Calculated volume per atom, band gap, effective electron mass and density for crystals that contain chlorine

We start from 6 crystals that contain chlorine. For each of them the table gives the volume per atom, band gap, effective electron mass and density, calculated at the r2SCAN+SOC level with the unnamed code.

```
crystal             volume per atom (Å³)  band gap (eV)  electron mass (mₑ)  density (g/cm³)
Cs2SnCl6 (Fm-3m)                   31.99          3.176               0.611             3.44
Th2BrN2Cl (P2_1/m)                 20.55          2.919               0.704             8.18
Th2BrN2Cl (P4mm)                   20.62          2.924               0.711             8.15
Cs2PtCl6 (Fm-3m)                   30.71          2.119               0.948             4.05
Cs2PtCl5F (I4mm)                   29.63          2.140               1.106             4.09
Cs2PtClF5 (I4mm)                   22.09          2.631               1.849             4.94
```

Check the ranking: by density and by volume per atom, the crystals stand in exactly opposite order. No crystal in the table exceeds Th2BrN2Cl (P2_1/m) in density (8.18 g/cm³), and none falls below Cs2SnCl6 (3.44 g/cm³).